### Crystals that contain zinc and their calculated Poisson's ratio, band gap and elastic constant C11

Listed in this table are 11 crystals that contain zinc, together with their Poisson's ratio, band gap and elastic constant C11. All values were calculated with LDA using VASP 6.6.1.

```
crystal	structure	Poisson's ratio	band gap (eV)	C11 (GPa)
MgZnSi2O6	R3	0.2856	4.84	461.1
ZnHg	P4/mmm	0.4497	0.00	78.0
Zn5TeSe4	R3m	0.3096	0.42	114.3
Zn4SO7	F-43m	0.3938	0.00	174.4
MgZnTe2	R3m	0.3336	1.32	72.4
Sc2ZnO4	spinel	0.3035	2.97	260.1
ZnGeN2	R-3m	0.2930	0.78	472.0
VZn3	Cu3Au type	0.2722	0.00	221.9
Zn2C	antifluorite	0.2657	0.18	333.1
LiZnN	half-Heusler	0.2080	0.96	315.0
Zn4SeO7	F-43m	0.4025	0.00	162.2
```

Taken as a whole, the table shows a lower Poisson's ratio for crystals whose elastic constant C11 is higher. Compare ZnGeN2 and LiZnN: the elastic constant C11 is higher for ZnGeN2 (472.0 GPa against 315.0 GPa), whereas the Poisson's ratio of ZnGeN2 is higher (0.2930 against 0.2080). This does not follow the tendency. An additional case of this kind is given by Zn4SO7 and Zn5TeSe4, for which the higher elastic constant C11 belongs to Zn4SO7 (174.4 GPa, compared with 114.3 GPa for Zn5TeSe4), whereas the Poisson's ratio of Zn4SO7 is higher (0.3938, compared with 0.3096). The elastic constant C11 ranges from 72.4 GPa for MgZnTe2 to 472.0 GPa for ZnGeN2.

Band gaps from LDA tend to be smaller than experimental values.